# Crystals of three elements: density, effective electron mass and mean nearest-neighbour distance

Below are the density, effective electron mass and mean nearest-neighbour distance of 12 crystals of three elements. All values were calculated with MS2 using GPAW.

| crystal | density (g/cm³) | electron mass (mₑ) | mean nearest-neighbour distance (Å) |
|---|---|---|---|
| Na4HI3 (Pm-3m) | 3.19 | 0.44 | 3.13 |
| NaLi2P (Heusler) | 1.90 | 0.32 | 2.68 |
| Na3LiBr4 (P-43m) | 2.56 | 0.43 | 2.66 |
| TiPdGe (half-Heusler) | 7.35 | 1.02 | 2.55 |
| AlIn2P3 (I-4m2) | 4.07 | 0.14 | 2.47 |
| NbCu3Se4 (P-43m) | 5.62 | 1.08 | 2.44 |
| PbZrO3 (cubic perovskite) | 8.07 | 0.26 | 2.24 |
| InBP2 (P-4m2) | 4.41 | 0.34 | 2.17 |
| InAgO2 (R-3m) | 7.20 | 0.31 | 2.10 |
| Cs2SiF6 (Fm-3m) | 3.84 | 0.52 | 2.04 |
| K2SiF6 (Fm-3m) | 2.78 | 0.56 | 1.97 |
| LuBO3 (R-3c) | 6.91 | 0.46 | 1.55 |

Across the table, knowing the mean nearest-neighbour distance of a crystal says little about its effective electron mass. Averaged over the 3 crystals that contain indium, the effective electron mass is 0.26 mₑ. For the rest it is 0.57 mₑ.